### Progress table: elastic constant C44, Debye temperature and maximum zone-centre phonon frequency without LO shift of crystals that contain indium

The table below lists the elastic constant C44, Debye temperature and maximum zone-centre phonon frequency without LO shift I have calculated so far for 13 crystals that contain indium, using MACE-MPA-0 in MACE 0.3.16.

| crystal | C44 (GPa) | elastic Debye temperature (K) | max. phonon at Γ, no LO shift (cm⁻¹) |
|---|---|---|---|
| InN (rock salt) | 106.37 | 476 | 212.2 |
| YScIn2O6 (R3) | 61.25 | 461 | 580.4 |
| Ga2In5N7 (R3m) | 45.47 | 387 | 634.1 |
| In5CuO8 (F-43m) | 51.86 | 355 | 545.3 |
| InCuO2 (P6_3/mmc) | 16.28 | 317 | 637.9 |
| InP (zinc blende) | 38.74 | 280 | 281.9 |
| In5SbP4 (I-4) | 34.72 | 251 | 315.4 |
| In2Ni2SnSb (P-4m2) | 26.22 | 239 | 171.0 |
| InAlSb2 (P-4m2) | 27.48 | 212 | 280.1 |
| In3NiAg (P3m1) | 25.45 | 208 | 178.1 |
| AlGaIn2Sb4 (P-4m2) | 28.26 | 208 | 282.3 |
| In4BiSbP2 (R3m) | 12.83 | 169 | 277.7 |
| Y2InPb5 (I4/mmm) | 18.77 | 135 | 117.0 |

I find the highest elastic constant C44 for InN, at 106.37 GPa, and the lowest elastic constant C44 for In4BiSbP2, at 12.83 GPa. I see a general tendency for a higher Debye temperature to go with a higher elastic constant C44. I note an exception in InCuO2 compared with AlGaIn2Sb4: its Debye temperature is higher (317 K versus 208 K), while its elastic constant C44 is lower (16.28 GPa versus 28.26 GPa).

I should add that these calculations say nothing about whether every one of these crystals can be made. Some exist only on paper.